Calculations with PBE in Quantum ESPRESSO 7.5 have given us the volume per atom and formation energy of 10 crystals of three elements, which are set out in the table below.

\begin{tabular}{lrrr}
\hline
crystal & structure & volume per atom (Å³) & formation energy (eV/atom) \\
\hline
In4AsP3 & Cm & 27.1 & -0.2320 \\
Si6GeSn5 & P3m1 & 26.8 & 0.1498 \\
La2InCu2 & P4/mbm & 24.5 & -0.3473 \\
LaY4P5 & R-3m & 23.7 & -1.6445 \\
Ta3Nb4Ru7 & P4mm & 16.0 & -0.2601 \\
PbAs2O6 & P-31m & 13.4 & -1.2015 \\
MoPC & Pmm2 & 12.6 & 0.6016 \\
Mn3Fe2Ni5 & P4/mmm & 12.1 & -0.0076 \\
InAlN2 & P4/nmm & 11.0 & -0.2749 \\
HfGeO4 & I4\_1/a & 10.6 & -2.5830 \\
\hline
\end{tabular}

The formation energy ranges from −2.5830 eV/atom for HfGeO4 up to 0.6016 eV/atom for MoPC. No consistent trend links the formation energy to the volume per atom across these crystals.